### Table of band gap on the k-point mesh and net spin moment per atom outside the frozen 4f shells for crystals that contain oxygen

For 6 crystals that contain oxygen, the band gap on the k-point mesh and net spin moment per atom outside the frozen 4f shells were calculated with r2SCAN, using VASP 6.6.1, and are collected in the table. The crystal structures had been relaxed beforehand with PBE+U. A gap below 0.1 eV counts as zero. No calculation is involved in the mean atomic mass, which is fixed by the formula.

```
crystal      structure  gap on the k-point mesh (eV)  net moment per atom, without frozen 4f (μB)  mean atomic mass (u)
La3SmCr4O12         Pm                           2.3                                         0.00                 48.35
HoCrO3            Pnma                           2.4                                         0.00                 52.98
Tb3V2Bi3O14       R-3m                           0.0                                         0.01                 64.98
LiDyCrO4          Pmmn                           0.0                                         0.29                 40.78
Dy2Mn2O7         Fd-3m                           1.5                                         0.55                 49.72
CaTmMn2O6       Pmc2_1                           0.0                                         0.70                 41.49
```

In general, the band gap on the k-point mesh is smaller where the net spin moment per atom outside the frozen 4f shells is larger. An exception is seen for Dy2Mn2O7 and Tb3V2Bi3O14: Dy2Mn2O7 has the larger net spin moment per atom outside the frozen 4f shells of the two (0.55 μB against 0.01 μB), yet its band gap on the k-point mesh is larger (1.5 eV against 0.0 eV). Averaged over the 3 crystals that contain chromium, the band gap on the k-point mesh is 1.6 eV. The remaining crystals average 0.5 eV.